The table lists the formation energy and minimum optical phonon frequency of 8 crystals of space group Cc, all calculated with PBE in GPAW.

```
crystal,formation energy (eV/atom),min. optical phonon at Γ (cm⁻¹)
BaSbCl,-1.088,24
BaPI,-0.787,34
BaSeS,-1.404,52
GaCuAsCl,-0.308,54
GeSeS,-0.293,58
GaCuTeSe,-0.381,59
InCuSeS,-0.472,61
ZnSnAsP,-0.202,69
```

The calculated formation energy was highest for ZnSnAsP (-0.202 eV/atom) and lowest for BaSeS (-1.404 eV/atom). In most cases, a higher minimum optical phonon frequency went with a higher formation energy.

InCuSeS and GaCuAsCl went against this. With a minimum optical phonon frequency of 61 cm⁻¹, InCuSeS exceeded GaCuAsCl, at 54 cm⁻¹, yet the formation energy of InCuSeS was -0.472 eV/atom and thus lower than the -0.308 eV/atom of GaCuAsCl. Averaged over the 3 crystals that contain barium, the formation energy was -1.093 eV/atom. For the rest it was -0.331 eV/atom.